Calculations with rSCAN in VASP 6.6.1 give the effective hole mass and band gap for the 9 crystals of space group R3m in the table below. Before these calculations, the structures were relaxed with a different method, PBEsol. Unlike the other columns, the mean atomic mass needs no calculation of this kind, since the formula alone fixes it.

| crystal | hole mass (mₑ) | band gap (eV) | mean atomic mass (u) |
|---|---|---|---|
| SiSn | 0.13 | 0.68 | 73.40 |
| Al3Ga4Sb7 | 0.11 | 0.74 | 86.58 |
| AgBiTeSe | 0.29 | 0.74 | 130.86 |
| Si7SnC8 | 0.61 | 0.90 | 25.71 |
| Ba4GeTe4Se | 0.52 | 1.00 | 121.13 |
| Al3Ga4As7 | 0.17 | 1.32 | 63.16 |
| Zn3Cd2Te5 | 0.27 | 1.34 | 105.90 |
| HfTiPb2O6 | 0.62 | 2.89 | 73.68 |
| Al3Ga4N7 | 0.72 | 2.95 | 32.71 |

As a rule of thumb, a larger effective hole mass goes with a larger band gap in this table, with some exceptions. Si7SnC8 and Zn3Cd2Te5 go against the tendency. Although the effective hole mass of Si7SnC8 is larger (0.61 mₑ versus 0.27 mₑ), its band gap is smaller than that of Zn3Cd2Te5 (0.90 eV versus 1.34 eV). Take Si7SnC8 and HfTiPb2O6: their effective hole masses (0.61 mₑ and 0.62 mₑ) are close, while their band gaps (0.90 eV and 2.89 eV) are clearly apart. Of all the crystals in the table, Al3Ga4N7 has the largest band gap, 2.95 eV, and SiSn the smallest, 0.68 eV.